**Calculated volume per atom, lattice parameter c and Fermi velocity of crystals of space group R-3m that contain carbon**

The table lists the volume per atom, lattice parameter c and Fermi velocity of 7 crystals of space group R-3m that contain carbon, calculated with PW91 in SIESTA 5.4.2. The mean atomic mass in the table was not a calculated result but followed from the formula.

| crystal | mean atomic mass (u) | volume per atom (Å³) | c (Å) | mean Fermi velocity (×10⁵ m/s) |
|---|---|---|---|---|
| Zr2CN | 52.1 | 12.666 | 16.1683 | 8.0 |
| HfTaC2 | 95.9 | 11.867 | 15.8439 | 7.4 |
| HfAlC2 | 57.4 | 11.430 | 15.0969 | 4.6 |
| ZrAlC2 | 35.6 | 11.657 | 15.0632 | 4.4 |
| NbAlC2 | 36.0 | 10.651 | 15.0343 | 6.7 |
| VAlC2 | 25.5 | 9.371 | 14.7636 | 5.1 |
| TiAlC2 | 24.7 | 10.112 | 14.7060 | 4.6 |

The lattice parameter c mostly rose with the volume per atom across the table. Against this, ZrAlC2 had a larger volume per atom than HfAlC2 (11.657 Å³ and 11.430 Å³), while its lattice parameter c was smaller (15.0632 Å and 15.0969 Å). The series TiAlC2 14.7060 Å, ZrAlC2 15.0632 Å, HfAlC2 15.0969 Å differed in one element only, taken down a group, and the lattice parameter c grew at each step.